The phonon-limited resistivity at 300 K, electron mean free path at 300 K and elastic constant C13 of crystals that contain vanadium from calculation

The table lists the phonon-limited resistivity at 300 K, electron mean free path at 300 K and elastic constant C13 of 8 crystals that contain vanadium, calculated with r2SCAN in the unnamed code.

```
crystal,resistivity from phonons at 300 K (μΩ cm),electron mean free path at 300 K (nm),C13 (GPa)
Ta2VN3 (P-62m),21.0,16.1,164.6
TiVMoC2 (R3m),20.3,7.4,147.0
TaVC2 (P-3m1),30.9,3.5,188.8
VSi2 (I4/mmm),11.2,10.8,92.1
VMoC (P3m1),12.6,7.8,148.2
HfVB2 (P4/mmm),9.9,9.8,67.5
VWC2 (P-3m1),31.1,2.8,263.1
ZrVN (P4/nmm),13.6,10.2,129.5
```

Of the crystals listed, VWC2 had the highest elastic constant C13 (263.1 GPa) and HfVB2 the lowest (67.5 GPa). Across the table, the phonon-limited resistivity at 300 K and the elastic constant C13 mostly increased together. Against this tendency, the phonon-limited resistivity at 300 K of TiVMoC2 (20.3 μΩ cm) exceeded that of VMoC (12.6 μΩ cm), while the elastic constant C13 of TiVMoC2, at 147.0 GPa, was lower than that of VMoC, at 148.2 GPa.